We calculated the density and Fermi velocity for 9 crystals that contain tungsten, using r2SCAN-L in VASP, and collected the results in the table that follows. Unlike the other columns, the mean atomic mass follows from the formula alone.

```json
[
  {"crystal": "WN", "structure": "WC type", "mean atomic mass (u)": 98.92, "density (g/cm³)": 15.87, "mean Fermi velocity (×10⁵ m/s)": 6.797},
  {"crystal": "HfW2N", "structure": "Cmmm", "mean atomic mass (u)": 140.04, "density (g/cm³)": 15.79, "mean Fermi velocity (×10⁵ m/s)": 3.443},
  {"crystal": "RuW", "structure": "Cmmm", "mean atomic mass (u)": 142.45, "density (g/cm³)": 15.74, "mean Fermi velocity (×10⁵ m/s)": 4.558},
  {"crystal": "NbW", "structure": "Cmmm", "mean atomic mass (u)": 138.37, "density (g/cm³)": 13.58, "mean Fermi velocity (×10⁵ m/s)": 6.705},
  {"crystal": "W2SiGe", "structure": "Cmmm", "mean atomic mass (u)": 117.10, "density (g/cm³)": 12.86, "mean Fermi velocity (×10⁵ m/s)": 6.324},
  {"crystal": "Ti2NiW", "structure": "P4/mmm", "mean atomic mass (u)": 84.57, "density (g/cm³)": 9.46, "mean Fermi velocity (×10⁵ m/s)": 3.321},
  {"crystal": "Ti2InW", "structure": "P4/mmm", "mean atomic mass (u)": 98.60, "density (g/cm³)": 9.34, "mean Fermi velocity (×10⁵ m/s)": 3.370},
  {"crystal": "Ti2CuW", "structure": "P4/mmm", "mean atomic mass (u)": 85.78, "density (g/cm³)": 9.30, "mean Fermi velocity (×10⁵ m/s)": 3.199},
  {"crystal": "Ti2AlW", "structure": "P4/mmm", "mean atomic mass (u)": 76.64, "density (g/cm³)": 7.90, "mean Fermi velocity (×10⁵ m/s)": 3.937}
]
```

Looking across the table, a higher density tends to come with a higher mean atomic mass. Compare WN with RuW. The density is higher for WN (15.87 g/cm³ against 15.74 g/cm³), but the mean atomic mass of WN is lower (98.92 u against 142.45 u). It helps to remember that density is the mean atomic mass over the volume per atom, and if the mass is in u and the volume in Å³, a factor of 1.6605 turns the result into g/cm³.